## Computed values: band gaps of crystals that contain selenium

Calculations with LDA in PySCF gave the band gaps of 9 crystals that contain selenium. These values are collected in the table. The structures used here come from an earlier relaxation with PBEsol. The column of mean atomic mass is not output of the calculations. It is taken from the formula.

| crystal | mean atomic mass (u) | band gap (eV) |
|---|---|---|
| HgSe (wurtzite) | 140 | 0.00 |
| Sn2TeSeS2 (Pm) | 85 | 0.00 |
| SnSe (rock salt) | 99 | 0.00 |
| Pt2TeSeS2 (Pm) | 110 | 0.00 |
| PbSe (rock salt) | 143 | 0.16 |
| Pb3TeSeS (I4mm) | 143 | 0.28 |
| Pb6Te2Se3S (Pm) | 147 | 0.30 |
| MgHgTeSe (Pmm2) | 108 | 0.35 |
| Pb2TeSe (R-3m) | 155 | 0.39 |

Compare Pt2TeSeS2 and MgHgTeSe. Their mean atomic mass is close, at 110 u and 108 u. Their band gap is far apart, at 0.00 eV and 0.35 eV. The band gap tends to follow the mean atomic mass. It is mostly larger where the mean atomic mass is higher. Check PbSe and MgHgTeSe for yourself. PbSe has the higher mean atomic mass (143 u, against 108 u for MgHgTeSe), yet its band gap (0.16 eV) is smaller than that of MgHgTeSe (0.35 eV).

The calculations cover crystals that may not all be makeable. Some exist only on paper.